Results for bismuth-doped crystals: distance to the site's neighbours and change in volume per atom

Below are 14 bismuth-doped crystals. For each, the distance to the site's neighbours and change in volume per atom were calculated. The calculations used r2SCAN in VASP.

| crystal | crystal structure | defect | mean distance to neighbours (Å) | change in volume (%) |
|---|---|---|---|---|
| ZnSiAs2 | I-42d | Bi-doped, cell of 32 atoms | 2.738 | 3.37 |
| AlNi | CsCl type | Bi-doped, cell of 32 atoms | 2.735 | 5.69 |
| BeTe | zinc blende | Bi-doped, cell of 32 atoms | 2.485 | 0.22 |
| Si3Sn3N8 | Pm | Bi-doped, cell of 28 atoms | 2.194 | 5.45 |
| AlCd2AgTe4 | Pmm2 | Bi-doped, cell of 32 atoms | 2.777 | 0.06 |
| Si | Cmcm | Bi-doped, cell of 60 atoms | 2.660 | 1.11 |
| ZnCdSe2 | P3m1 | Bi-doped, cell of 32 atoms | 2.748 | 1.63 |
| ZnS | P3m1 | Bi-doped, cell of 48 atoms | 2.614 | 2.10 |
| HgSe | zinc blende | Bi-doped, cell of 32 atoms | 2.796 | 1.57 |
| Ba2ZrSnO6 | P4/mmm | Bi-doped, cell of 40 atoms | 2.177 | 1.74 |
| MgZnO2 | R-3m | Bi-doped, cell of 32 atoms | 2.337 | 6.56 |
| Si11Ge3 | Cm | Bi-doped, cell of 28 atoms | 2.672 | 2.12 |
| WGe2 | I4/mmm | Bi-doped, cell of 27 atoms | 2.824 | 3.00 |
| CdSe | zinc blende | Bi-doped, cell of 32 atoms | 2.847 | 2.74 |

Bi-doped MgZnO2 has the largest change in volume per atom in the table, at 6.56 %. Bi-doped AlCd2AgTe4 has the smallest, at 0.06 %. The change in volume per atom and the distance to the site's neighbours are not clearly related here.